# Calculated values of maximum atomic spin moments for crystals that contain vanadium

Calculations with BLYP in SIESTA gave the maximum atomic spin moments of 14 crystals that contain vanadium, which are listed in the table. Structure relaxation had been done earlier with PBEsol. No calculation was needed for the mean atomic mass, which followed from the formula.

```
crystal,structure,max. spin moment of an atom (μB),mean atomic mass (u)
V2Cu3Ir3,P-4m2,1.078,109
Zr7V,P-6m2,1.239,86
VW4N5,I4/m,1.866,86
VNiPd,P4/nmm,0.884,72
VZn3,Fmmm,2.184,62
ZrHfVS6,P3m1,1.716,57
V2Zn5Al,C222,2.039,57
Sc7V,P-6m2,1.422,46
TiVMo2O8,P-1,0.876,35
NbVO4,Cmmm,1.479,35
TiV2MoO8,P-1,1.242,31
TiNbV2O8,Cmm2,1.366,31
V2NiO6,P-1,1.403,29
TiVO4,Pmc2_1,0.976,27
```

The largest maximum atomic spin moment in the table belonged to VZn3 (2.184 μB), the smallest to TiVMo2O8 (0.876 μB). In this set, the mean atomic mass did not follow the maximum atomic spin moment in any clear way. For the 4 entries that contain titanium, the mean maximum atomic spin moment came to 1.115 μB. For the others it came to 1.531 μB. The maximum atomic spin moment hardly differed between Zr7V (1.239 μB) and TiV2MoO8 (1.242 μB), while the mean atomic mass did: 86 u against 31 u.